We calculated the density of states near the Fermi level and maximum shift of a host atom of 9 point defects in crystals that contain lanthanum with PBEsol in VASP and give the results in the table.

```
crystal     crystal structure                                                                    defect  DOS within 0.4 eV of the Fermi level (states/eV per atom)  max. shift of a host atom (Å)
LaRhSi3                  I4mm                         Rh-on-Si antisite (5-fold site), cell of 25 atoms                                                      0.346                           0.06
LaBi                rock salt                                         Bi interstitial, cell of 33 atoms                                                      0.355                           0.29
La2Sb                  I4/mmm                                          H interstitial, cell of 31 atoms                                                      1.065                           0.11
La2BiO2                I4/mmm                                              Bi vacancy, cell of 24 atoms                                                      0.217                           0.11
La3InN                  Pm-3m                                               N vacancy, cell of 39 atoms                                                      0.664                           0.12
BaLaAl2Si2             P6/mmm                                              Al vacancy, cell of 35 atoms                                                      0.624                           0.18
LaOs4As12                Im-3                                       As-on-Os antisite, cell of 34 atoms                                                      0.203                           0.15
LaHg2                  P6/mmm  O interstitial, −1% biaxial strain in the (0001) plane, cell of 37 atoms                                                      0.665                           0.67
La2CuPdSb4              P-4m2                                       La-on-Pd antisite, cell of 32 atoms                                                      0.410                           0.70
```

The maximum shifts of a host atom do not follow the densities of states near the Fermi level in any clear way in these data. The density of states near the Fermi level is almost equal for the N vacancy in La3InN (0.664 states/eV per atom) and the O interstitial in LaHg2 (0.665 states/eV per atom), but the maximum shift of a host atom is 0.12 Å for the first and 0.67 Å for the second.